## Results for crystals of four elements: degree of spin polarisation near the Fermi level and formation energy

Listed below are the degree of spin polarisation near the Fermi level and formation energy of 6 crystals of four elements, each of them calculated at the PBE level with VASP 6.6.1.

```
crystal,structure,degree of spin polarisation (%),formation energy (eV/atom)
LaNdAl2Si2,Imm2,88.5,-0.5786
Sc2Co2N3Cl3,P-6m2,35.6,-0.5727
Mn3Ni3SbP2,P-6,37.5,-0.3572
MnNiPI,P3m1,59.6,-0.0983
Co2NiPdPt2,C2/m,59.9,-0.0539
Fe2CoNi4Pd,C2/m,59.4,-0.0384
```

The highest formation energy in the table is found for Fe2CoNi4Pd, namely -0.0384 eV/atom, and the lowest for LaNdAl2Si2, namely -0.5786 eV/atom. In this table, the degree of spin polarisation near the Fermi level and the formation energy do not appear to be related in any clear way. It should be kept in mind that such calculations do not establish whether every one of these crystals can be synthesised, and some are known only as hypothetical structures.